So we have 17 sheets that contain sulfur. For each, the table shows the mean nearest-neighbour distance and density of states near the Fermi level, calculated with PBEsol. The code was VASP.

```
crystal	mean nearest-neighbour distance (Å)	DOS within 0.2 eV of the Fermi level (states/eV per atom)
NbVSe2S2	2.417	0.622
ZnSiS3	2.298	0.220
Nb2Se3S	2.514	0.794
TaMo2TeSeS4	2.451	0.373
NbW3SeS7	2.411	0.363
MoS2	2.391	0.421
Re2Se3S	2.440	0.233
Re2MoS6	2.393	0.803
TiWSe2S2	2.440	0.547
In2GeTe2S2	2.711	0.231
TiVSe2S2	2.395	0.573
ZrWS4	2.446	0.500
Ta2AgS4	2.498	0.335
TaMoSe3S	2.473	0.487
MoSnSe3S	2.494	0.310
VMn2SbS5	2.487	0.526
W2Sn2Te3SeS4	2.523	0.356
```

The density of states near the Fermi level doesn't tell you much about the mean nearest-neighbour distance here. They aren't related in any clear way. Which crystal has the highest density of states near the Fermi level? That's Re2MoS6, at 0.803 states/eV per atom. The lowest belongs to ZnSiS3, at 0.220 states/eV per atom. Split the table. The 3 crystals that contain niobium have a mean density of states near the Fermi level of 0.593 states/eV per atom. The others have 0.422 states/eV per atom.